Crystals that contain potassium: density and volume per atom

For each of 10 crystals that contain potassium, the density and volume per atom were calculated with PBE in VASP and entered in the table below.

<table>
<tr><th>crystal</th><th>structure</th><th>density (g/cm³)</th><th>volume per atom (Å³)</th></tr>
<tr><td>KBe2</td><td>P6/mmm</td><td>1.39</td><td>22.8</td></tr>
<tr><td>KSi2</td><td>Pccm</td><td>1.51</td><td>34.9</td></tr>
<tr><td>KAl</td><td>R-3m</td><td>1.75</td><td>31.4</td></tr>
<tr><td>KAl</td><td>Fd-3m</td><td>1.93</td><td>28.5</td></tr>
<tr><td>KZnI3</td><td>P6/mmm</td><td>2.19</td><td>73.5</td></tr>
<tr><td>K3Pd</td><td>Cu3Au type</td><td>2.30</td><td>40.4</td></tr>
<tr><td>K2IBr</td><td>R-3m</td><td>2.82</td><td>41.9</td></tr>
<tr><td>KMo</td><td>CsCl type</td><td>4.35</td><td>25.8</td></tr>
<tr><td>K2HfSe3</td><td>P6/mmm</td><td>4.64</td><td>29.4</td></tr>
<tr><td>KRh</td><td>P6/mmm</td><td>5.65</td><td>20.9</td></tr>
</table>

As far as this table goes, the density does not follow the volume per atom in any clear way. The relation used is that density is the mean atomic mass divided by the volume per atom. If these are expressed in u and Å³, the result in g/cm³ is found by multiplying by 1.6605. No crystal in the table exceeds KRh in density (5.65 g/cm³), and none falls below KBe2 (1.39 g/cm³).